**Table of minimum direct gap and ionisation energy for films with (100) faces**

The table covers 9 films with (100) faces. Their minimum direct gap and ionisation energy were obtained from calculations with HSE06@PBE in GPAW 26.7.0. Structure relaxation was done separately, with PBE, before these calculations.

```
crystal        crystal structure              film  minimum direct gap (eV)  ionisation energy (eV)
BaClF(100)                P4/nmm             4.4 Å                     6.97                     8.4
LaAlO3(100)               I4/mcm            10.8 Å                     5.52                     7.3
CdSO4(100)                Pmn2_1            13.1 Å                     4.95                     9.0
Cs2SnCl6(100)              Fm-3m            11.4 Å                     3.98                     8.2
YAlGaN3(100)                P2_1             5.1 Å                     2.54                     4.2
ZnCd2Se3(100)              I-4m2             6.4 Å                     2.29                     6.2
AlGa2As3(100)               Imm2            10.2 Å                     1.85                     5.4
Si(100)                     C2/m  10.4 Å, H-capped                     1.79                     5.2
Al2GaAs3(100)              I-4m2             6.1 Å                     1.35                     5.6
```

In the table, YAlGaN3(100) has the lowest ionisation energy, 4.2 eV, and CdSO4(100) the highest, 9.0 eV. The ionisation energy follows the minimum direct gap in most cases: a larger minimum direct gap, a higher ionisation energy. YAlGaN3(100) has a larger minimum direct gap than Al2GaAs3(100), 2.54 eV against 1.35 eV, but a lower ionisation energy, 4.2 eV against 5.6 eV. This runs against the trend. Splitting the table into the 3 crystals that contain gallium and the rest gives mean ionisation energies of 5.1 eV and 7.4 eV.